Maximum shift of a host atom and maximum gap near the Fermi level for a set of lithium interstitials

For 10 lithium interstitials, I calculated the maximum shift of a host atom and maximum gap near the Fermi level with PBEsol in VASP. The results are in the table below.

\begin{tabular}{lrrrr}
\hline
crystal & crystal structure & defect & max. shift of a host atom (Å) & max. gap near the Fermi level (eV) \\
\hline
CaSnO3 & R-3 & Li interstitial, cell of 31 atoms & 0.167 & 2.99 \\
Al2Ga5InN8 & I-4m2 & Li interstitial, cell of 33 atoms & 0.133 & 1.69 \\
Zn2GeO4 & I-42d & Li interstitial, cell of 29 atoms & 0.247 & 1.85 \\
Si5GeN8 & Pm & Li interstitial, cell of 29 atoms & 0.238 & 3.87 \\
MgGeN2 & P3m1 & Li interstitial, −2.25\% biaxial strain in the (0001) plane, cell of 37 atoms & 0.202 & 0.48 \\
GaAl3N4 & P-42m & Li interstitial, −3\% biaxial strain in the (001) plane, cell of 33 atoms & 0.114 & 3.01 \\
SiGeSn2O8 & Cmm2 & Li interstitial, cell of 25 atoms & 0.153 & 1.68 \\
Sr2MgH6 & P-3m1 & Li interstitial, cell of 28 atoms & 0.459 & 2.44 \\
LaYNb2O8 & C2 & Li interstitial, cell of 25 atoms & 0.172 & 3.40 \\
Al2O3 & R-3c & Li interstitial, cell of 41 atoms & 0.227 & 6.01 \\
\hline
\end{tabular}

Of the crystals in the table, the Li interstitial in Sr2MgH6 has the largest maximum shift of a host atom, at 0.459 Å, and the Li interstitial in GaAl3N4 has the smallest maximum shift of a host atom, at 0.114 Å. Across these crystals, the maximum gap near the Fermi level and the maximum shift of a host atom vary without any clear relation to each other.